## Density, mean nearest-neighbour distance and formation energy of crystals of three elements

For 10 crystals of three elements, the table gives the density, mean nearest-neighbour distance and formation energy as calculated with rev-vdW-DF2 in VASP.

```
crystal    structure  density (g/cm³)  mean nearest-neighbour distance (Å)  formation energy (eV/atom)
Pt3GeO4           Cm             11.2                                 1.98                     -0.2493
Nb2GaC           R3m              7.7                                 2.35                     -0.5569
ZrWSe4        Pmn2_1              7.3                                 2.60                     -0.7683
Al5Cu2Ag5       P3m1              7.0                                 2.74                     -0.0166
Hf3Se2S4        P3m1              6.6                                 2.57                     -1.6008
Ge2TeSe       Pmc2_1              5.6                                 2.64                     -0.1384
Al2Ge2Se5      P-3m1              5.0                                 2.65                     -0.5432
B3SbN4            Pm              4.6                                 1.56                     -0.5418
CrSbS3          P3m1              4.0                                 2.41                     -0.3645
CdFeCl4         C2/m              3.8                                 2.51                     -1.0009
```

At the top of the range of mean nearest-neighbour distance is Al5Cu2Ag5 with 2.74 Å. At the bottom is B3SbN4 with 1.56 Å. For these crystals, the mean nearest-neighbour distance does not follow the formation energy in any clear way. Take Al2Ge2Se5 (formation energy -0.5432 eV/atom, mean nearest-neighbour distance 2.65 Å) and B3SbN4 (formation energy -0.5418 eV/atom, mean nearest-neighbour distance 1.56 Å): nearly the same formation energy, but clearly different mean nearest-neighbour distance.